We ran PET-OMat-S calculations in UPET for 15 crystals that contain lanthanum, and the table gives their maximum zone-centre phonon frequency without LO shift, Young's modulus, mean nearest-neighbour distance and elastic constant C44.

| crystal | max. phonon at Γ, no LO shift (cm⁻¹) | Young's modulus (GPa) | mean nearest-neighbour distance (Å) | C44 (GPa) |
|---|---|---|---|---|
| LaNdCrGa6 (F-43m) | 231.4 | 75.83 | 2.668 | 17.42 |
| LaPtSb (half-Heusler) | 146.5 | 82.55 | 2.971 | 22.94 |
| LaCu2Si (R-3m) | 308.5 | 96.48 | 2.590 | 29.01 |
| LaAl2 (cubic Laves) | 316.1 | 113.54 | 3.048 | 41.66 |
| LaNi2PbS6 (Fm-3m) | 368.6 | 33.85 | 2.470 | 6.16 |
| LaNiPtSi2 (I4mm) | 315.6 | 113.05 | 2.534 | 67.28 |
| KLaSn2S6 (P4/mmm) | 319.8 | 53.73 | 2.721 | 17.08 |
| La3AlB (Pm-3m) | 179.6 | 44.15 | 2.862 | 17.13 |
| LaYRh6Sn4 (P6/mmm) | 271.0 | 159.37 | 2.773 | 59.14 |
| LaGaNi2Si (I4mm) | 335.6 | 72.32 | 2.506 | 24.35 |
| LaCoCuGe2 (I-4m2) | 232.0 | 130.67 | 2.586 | 61.23 |
| LaZnSi (P6_3/mmc) | 316.0 | 130.90 | 2.720 | 59.54 |
| LaCu4Pd (R3m) | 263.7 | 79.55 | 2.649 | 34.88 |
| LaO (rock salt) | 310.1 | 130.29 | 2.581 | 33.99 |
| SrLaBi (I4/mmm) | 105.6 | 48.70 | 3.483 | 21.21 |

The highest elastic constant C44 in the table belongs to LaNiPtSi2, at 67.28 GPa. At the other end is LaNi2PbS6, with 6.16 GPa. The elastic constant C44 and the Young's modulus tend to rise together: a higher elastic constant C44 usually comes with a higher Young's modulus. The tendency does not hold for LaNiPtSi2 and LaYRh6Sn4. The elastic constant C44 of LaNiPtSi2 is higher, at 67.28 GPa against 59.14 GPa, but its Young's modulus is lower: 113.05 GPa against 159.37 GPa.